Calculated values of the substitution energy and density of states near the Fermi level are presented for 13 niobium-doped crystals. The calculations were carried out with GPAW at the PBEsol level.

| crystal | crystal structure | defect | substitution energy (eV) | DOS within 0.4 eV of the Fermi level (states/eV per atom) |
|---|---|---|---|---|
| TaRu | R-3m | Nb-doped, cell of 32 atoms | 0.121 | 1.11 |
| TiW2 | CdI2 type | Nb-doped, cell of 27 atoms | 0.034 | 0.86 |
| Hf2S | P6_3/mmc | Nb-doped, cell of 24 atoms | 0.869 | 0.53 |
| Ta3WMo3 | R3m | Nb-doped, −2.25% biaxial strain in the (0001) plane, cell of 28 atoms | 0.123 | 0.50 |
| HfAu2 | I4/mmm | Nb-doped, cell of 27 atoms | 1.605 | 0.47 |
| Hf2Mo2C3 | R3m | Nb-doped, cell of 28 atoms | -0.469 | 0.45 |
| ZrTi2N3 | P-3m1 | Nb-doped, cell of 24 atoms | 1.255 | 0.39 |
| ZnCu | CsCl type | Nb-doped, cell of 32 atoms | 1.591 | 0.38 |
| ZrTi3Si8 | Cm | Nb-doped, cell of 24 atoms | 0.466 | 0.31 |
| TaB2 | P6/mmm | Nb-doped, cell of 24 atoms | -0.306 | 0.31 |
| HfSi2 | Cmcm | Nb-doped, cell of 30 atoms | 0.610 | 0.30 |
| Sr2TiTaO6 | I4/m | Nb-doped, cell of 40 atoms | 0.204 | 0.21 |
| WSi2 | I4/mmm | Nb-doped, +2% biaxial strain in the (001) plane, cell of 27 atoms | -0.539 | 0.18 |

Nb-doped HfAu2 shows the highest substitution energy of the set (1.605 eV). At the other end lies Nb-doped WSi2, with -0.539 eV. Within this set, the density of states near the Fermi level shows no evident dependence on the substitution energy. The substitution energy of Nb-doped TaRu (0.121 eV) is very close to that of Nb-doped Ta3WMo3 (0.123 eV), whereas their densities of states near the Fermi level are distinctly different, at 1.11 states/eV per atom and 0.50 states/eV per atom respectively. All defects are treated as neutral, and their energies refer to atoms exchanged with the pure elements.